### Crystals of space group R3m: calculated densities of states near the Fermi level

Below are calculated values of the densities of states near the Fermi level for 6 crystals of space group R3m. The method is GFN1-xTB, and the program is tblite. The structures used here come from an earlier relaxation with PBEsol. Unlike the other columns, the mean atomic mass comes from the formula alone.

```
crystal    DOS within 0.2 eV of the Fermi level (states/eV per atom)  mean atomic mass (u)
Si7C                                                           0.060                  26.1
Si3GeSnC3                                                      0.113                  39.0
Si3Ge5C2                                                       0.133                  47.1
Si2GeC2                                                        0.139                  30.6
SiC                                                            0.142                  20.0
Si5Ge2C3                                                       0.190                  32.2
```

The density of states near the Fermi level of Si5Ge2C3 is 0.190 states/eV per atom, the highest in the table. The density of states near the Fermi level of Si7C is 0.060 states/eV per atom, the lowest. For these crystals, the mean atomic mass and the density of states near the Fermi level appear unrelated.